# Computed maximum atomic spin moment, degree of spin polarisation near the Fermi level and density of states near the Fermi level of selected crystals that contain cobalt

We calculated the maximum atomic spin moment, degree of spin polarisation near the Fermi level and density of states near the Fermi level of 10 crystals that contain cobalt with RPBE in SIESTA 5.4.2, and the table summarizes the results. Structural relaxation was done beforehand with PBE. The mean atomic mass in the table is not a result of the calculations. It follows directly from the formula.

| crystal | max. spin moment of an atom (μB) | degree of spin polarisation (%) | mean atomic mass (u) | DOS within 0.2 eV of the Fermi level (states/eV per atom) |
|---|---|---|---|---|
| Al2CoCu (P4/mmm) | 0.5 | 5.29 | 44 | 0.34 |
| FeCo2Ni (Pmm2) | 2.7 | 64.96 | 58 | 0.83 |
| Co3NiCu2 (Cm) | 1.7 | 67.23 | 60 | 0.99 |
| CoCu (P-3m1) | 1.6 | 40.07 | 61 | 0.51 |
| Co3Mo (P6_3/mmc) | 0.4 | 11.08 | 68 | 0.73 |
| Fe2CoPd (R3m) | 2.9 | 62.65 | 69 | 0.78 |
| ZrCo2 (cubic Laves) | 0.6 | 33.06 | 70 | 1.25 |
| Ga2Fe3Co3Ag2 (P4mm) | 3.0 | 43.67 | 70 | 0.59 |
| Fe2Co4SiPb (R-3m) | 2.8 | 30.73 | 73 | 0.65 |
| Co2PdRuGe4 (Pm) | 0.7 | 13.19 | 77 | 0.39 |

Crystals with a higher degree of spin polarisation near the Fermi level mostly have a larger maximum atomic spin moment as well, though this is a tendency and not a strict rule. Co3NiCu2 and Ga2Fe3Co3Ag2 go against this trend. Co3NiCu2 has the higher degree of spin polarisation near the Fermi level of the two (67.23 % against 43.67 %), yet its maximum atomic spin moment (1.7 μB) is smaller than that of Ga2Fe3Co3Ag2 (3.0 μB). The maximum atomic spin moment ranges from 0.4 μB for Co3Mo to 3.0 μB for Ga2Fe3Co3Ag2.

A word of caution: calculations like these cannot show whether all of these crystals can be made, and a few of them exist only on paper.